# Table of volume per atom and density for crystals of space group I4/mmm

Calculated values (PBEsol, the unnamed code) of the volume per atom and density for 10 crystals of space group I4/mmm follow.

| crystal | volume per atom (Å³) | density (g/cm³) |
|---|---|---|
| Mg | 22.5 | 1.8 |
| MgSi3 | 15.5 | 2.9 |
| RbBr | 40.3 | 3.4 |
| Ti | 16.5 | 4.8 |
| Ti2Ag | 16.6 | 6.8 |
| GaSb3 | 24.2 | 7.4 |
| La3Ni2O7 | 12.0 | 7.5 |
| PtSb2 | 22.1 | 11.0 |
| Hg | 23.9 | 13.9 |
| W | 16.0 | 19.0 |

Of all entries, W has the highest density, at 19.0 g/cm³, and Mg the lowest, at 1.8 g/cm³. Sorting by volume per atom gives no recognisable order in density.

Density equals mean atomic mass over volume per atom. In units of u and Å³ this ratio must be multiplied by 1.6605 to give g/cm³. Nearly equal volume per atom does not mean nearly equal density. For Mg and PtSb2 the volume per atom is 22.5 Å³ and 22.1 Å³, the density 1.8 g/cm³ and 11.0 g/cm³.